## Films with (110) faces compared by mean nearest-neighbour distance and density of states near the Fermi level

VASP 6.6.1 calculations with PBE gave the mean nearest-neighbour distance and density of states near the Fermi level of the 19 films with (110) faces in the table.

| crystal | crystal structure | film | mean nearest-neighbour distance (Å) | DOS within 0.2 eV of the Fermi level (states/eV per atom) |
|---|---|---|---|---|
| LiAg(110) | – | 11 Å, Li at the surface | 2.71 | 0.3 |
| HfAuPd(110) | – | 10 Å, Au at the surface | 2.78 | 0.5 |
| MnSb4(110) | – | 8 Å, Sb at the surface | 2.70 | 0.5 |
| IrRu(110) | P4/mmm | 7.7 Å | 2.61 | 1.3 |
| Cs2K(110) | – | 11 Å, Cs at the surface | 4.54 | 1.2 |
| LiSc2Pt(110) | Heusler | 4.7 Å | 2.71 | 1.3 |
| AlRu(110) | – | 8 Å, Al at the surface | 2.59 | 0.9 |
| TiCo(110) | – | 8 Å, Ti at the surface | 2.48 | 0.8 |
| Ti2SiGe(110) | – | 7 Å, Ge at the surface | 2.52 | 0.9 |
| KMg2(110) | – | 11 Å, Mg at the surface | 3.70 | 0.9 |
| Ta2VC3(110) | – | 10 Å, V at the surface | 2.12 | 0.4 |
| Li(110) | bcc | 7.3 Å | 2.91 | 0.5 |
| CoCu2(110) | fluorite | 5.9 Å | 2.36 | 1.1 |
| Au(110) | bcc | 7.0 Å | 2.86 | 0.3 |
| BeFeNi2(110) | P4/mmm | 7.2 Å | 2.29 | 0.8 |
| Fe(110) | fcc | 7.4 Å | 2.45 | 1.4 |
| NiPt(110) | P4/mmm | 7.7 Å | 2.59 | 1.6 |
| Mo(110) | bcc | 17.9 Å | 2.70 | 0.8 |
| Ni2SiGe(110) | Pmm2 | 6.9 Å | 2.36 | 0.4 |

Here the density of states near the Fermi level gives no clear indication of the mean nearest-neighbour distance. Cs2K(110) has the largest mean nearest-neighbour distance in the table (4.54 Å), and Ta2VC3(110) has the smallest mean nearest-neighbour distance (2.12 Å).